I ran PBEsol calculations in VASP 6.6.1 for 8 crystals that contain tellurium. The table gives the resulting mean nearest-neighbour distance, Poisson's ratio and Debye temperature for each of them.

```
crystal,structure,mean nearest-neighbour distance (Å),Poisson's ratio,elastic Debye temperature (K)
Ca2MgTe3,P-3m1,3.0574,0.25,253.73
Pb4TeSe2S,P4/mmm,2.9983,0.27,202.03
Sn3TeSeS,P3m1,2.9554,0.26,250.76
ZrTe,WC type,2.8940,0.25,328.97
MgTe,R3m,2.7883,0.36,180.49
Cd5TeSe4,I-4m2,2.6596,0.36,175.85
Be2Cd4Te5Se,Pmm2,2.6025,0.33,198.51
Tl2TeS4,I4/m,2.5857,0.25,144.93
```

On the whole, Debye temperature rises with mean nearest-neighbour distance in this table, though not in every case. Compare Pb4TeSe2S with ZrTe: with mean nearest-neighbour distance values of 2.9983 Å and 2.8940 Å, the mean nearest-neighbour distance of Pb4TeSe2S is larger. Its Debye temperature, however, is lower, at 202.03 K against 328.97 K. The mean nearest-neighbour distance ranges from 2.5857 Å for Tl2TeS4 up to 3.0574 Å for Ca2MgTe3. Calculations of this kind do not tell us whether all of these crystals can be made, and some of them exist only on paper.